# Computed work function and maximum atomic spin moment for films that contain cobalt

The table lists 18 films that contain cobalt. For each crystal it gives the work function and maximum atomic spin moment. All values were calculated with PBE in GPAW 26.7.0. All structures had been relaxed with PBEsol before this step.

```
crystal	crystal structure	film	work function (eV)	max. spin moment of an atom (μB)
FeCo3(110)	Pmmm	4.0 Å	3.485	2.643
Fe3Co(010)	Cmmm	4.0 Å	3.707	2.625
Al2Co3Cu3(10-10)	R-3m	5.8 Å	4.180	1.479
CoAg(11-20)	–	8 Å, Ag at the surface	4.208	1.784
CoCuAg2(110)	P4mm	5.8 Å	4.328	1.724
Co3Ag2Pd(11-20)	–	8 Å, Pd at the surface	4.526	1.926
MnFe2Co(110)	P4/mmm	5.9 Å	4.611	2.948
CoPd(11-20)	–	8 Å, Pd at the surface	4.629	2.005
Al2CoAg(110)	P4/mmm	8.1 Å	4.696	0.001
Al2CoCu(110)	–	10 Å, Al at the surface	4.713	0.476
FeCo2Ge(110)	Heusler	8.0 Å	4.742	2.881
CoS2(001)	Pa-3	10.8 Å	4.769	0.000
CoSi(110)	CsCl type	11.7 Å	4.835	0.646
Ti2Co3Pt(110)	–	12 Å, Pt at the surface	4.879	1.326
CoPt2Ir(010)	–	8 Å, Co at the surface	4.973	1.899
Co2PtIr(001)	–	9 Å, Pt at the surface	5.140	1.846
CoPt(001)	–	9 Å, Pt at the surface	5.306	1.952
Co4Pt2Rh3(001)	–	12 Å, Pt at the surface	5.309	1.758
```

There is no clear trend of the maximum atomic spin moment with the work function in this table. The 4 crystals that contain iron have a mean maximum atomic spin moment of 2.774 μB. The remaining crystals average 1.344 μB.